The values of Fermi velocity and volume per atom in the table come from PBE calculations in GPAW on 21 crystals of space group R3m.

```
crystal   mean Fermi velocity (×10⁵ m/s)  volume per atom (Å³)
TaWSiC                               4.1                  13.7
Sn3C                                 9.3                  23.7
Hg2PCl                               3.3                  30.2
CdSnBiSb                             4.5                  37.5
TiMoGe                               3.0                  17.8
AlCoAg                               3.3                  14.5
LiSiGe                               7.5                  19.3
MgReAs2                              2.5                  24.3
TiTaSiC                              4.4                  13.7
BaHfCCl                              4.9                  20.9
CuBiTe2                              3.3                  33.6
ZnSiSb2                              4.5                  28.4
CuSbSe2                              3.3                  26.9
TiTaC                                3.5                  13.6
Hg2SbCl                              3.4                  36.0
ZnSiSbAs                             4.3                  25.6
GePbC2                               6.2                  18.1
InBAsP                               3.9                  19.6
CrNiTe2                              3.6                  25.9
MgIrSb2                              5.2                  29.6
ZnSiBiP                              5.0                  25.1
```

CdSnBiSb shows the largest volume per atom in the table (37.5 Å³), while TiTaC shows the smallest (13.6 Å³). Sorting by the volume per atom leaves the Fermi velocity without any clear pattern. TiMoGe and GePbC2 have nearly the same volume per atom (17.8 Å³ and 18.1 Å³) but clearly different values of the Fermi velocity (3.0 ×10⁵ m/s and 6.2 ×10⁵ m/s).